# Calculated density and mean nearest-neighbour distance across crystals of space group R3m

For 8 crystals of space group R3m, the table gives the density and mean nearest-neighbour distance that LAMMPS yields at the Stillinger-Weber level. The column for mean atomic mass follows directly from each formula and involves no calculation of the crystal. These results leave open whether all of the crystals can be made. Several exist only on paper.

\begin{tabular}{lrrr}
\hline
crystal & density (g/cm³) & mean nearest-neighbour distance (Å) & mean atomic mass (u) \\
\hline
CdS & 4.83 & 2.526 & 72.2 \\
Zn2Cd2SeS3 & 4.83 & 2.423 & 66.3 \\
Zn8Se5S3 & 4.85 & 2.397 & 63.4 \\
Zn2Cd2TeSe3 & 5.66 & 2.544 & 90.0 \\
Cd5Te4S & 5.73 & 2.713 & 110.5 \\
CdTe & 5.86 & 2.805 & 120.0 \\
Zn4HgTe2Se2S & 5.97 & 2.503 & 90.7 \\
CdHgS2 & 6.27 & 2.529 & 94.3 \\
\hline
\end{tabular}

Where the mean atomic mass is higher, the mean nearest-neighbour distance is usually larger too. An exception is Zn4HgTe2Se2S, whose mean atomic mass of 90.7 u is higher than that of CdS (72.2 u), while its mean nearest-neighbour distance, 2.503 Å, is smaller than that of CdS, 2.526 Å.